**Computed c-axis product of resistivity and mean free path and lattice parameter a for crystals of space group I4/mmm that contain tungsten**

The c-axis product of resistivity and mean free path and lattice parameter a of 12 crystals of space group I4/mmm that contain tungsten are listed in the table below. All values were calculated with r2SCAN in the unnamed plane-wave code.

| crystal | c-axis product of resistivity and mean free path (×10⁻¹⁶ Ω m²) | a (Å) |
|---|---|---|
| Pt2W | 44.02 | 3.356 |
| Pd2W | 27.69 | 3.300 |
| W2Ge3 | 16.08 | 3.253 |
| Pt3W | 15.58 | 3.889 |
| W2Si3 | 12.22 | 3.158 |
| TaW2 | 11.65 | 3.199 |
| NbW2 | 11.20 | 3.203 |
| Ta3W2 | 9.01 | 3.239 |
| VW2 | 8.74 | 3.106 |
| W3Mo2 | 8.10 | 3.161 |
| W2Mo3 | 7.93 | 3.157 |
| WMo2 | 6.70 | 3.157 |

Values of the c-axis product of resistivity and mean free path range from 6.70 ×10⁻¹⁶ Ω m² for WMo2 to 44.02 ×10⁻¹⁶ Ω m² for Pt2W. Crystals with a larger lattice parameter a tend to have a larger c-axis product of resistivity and mean free path as well. One deviation is seen for Ta3W2 compared with W2Si3: the lattice parameter a is larger for Ta3W2 (3.239 Å) than for W2Si3 (3.158 Å), whereas the c-axis product of resistivity and mean free path of Ta3W2 (9.01 ×10⁻¹⁶ Ω m²) is smaller than that of W2Si3 (12.22 ×10⁻¹⁶ Ω m²). Pt3W and Pd2W likewise run counter to the trend, since for Pt3W a larger lattice parameter a (3.889 Å versus 3.300 Å) is accompanied by a smaller c-axis product of resistivity and mean free path (15.58 ×10⁻¹⁶ Ω m² versus 27.69 ×10⁻¹⁶ Ω m²). A steady rise in the c-axis product of resistivity and mean free path is observed when a single element is replaced by its heavier group homologues (VW2 8.74 ×10⁻¹⁶ Ω m², NbW2 11.20 ×10⁻¹⁶ Ω m², TaW2 11.65 ×10⁻¹⁶ Ω m²).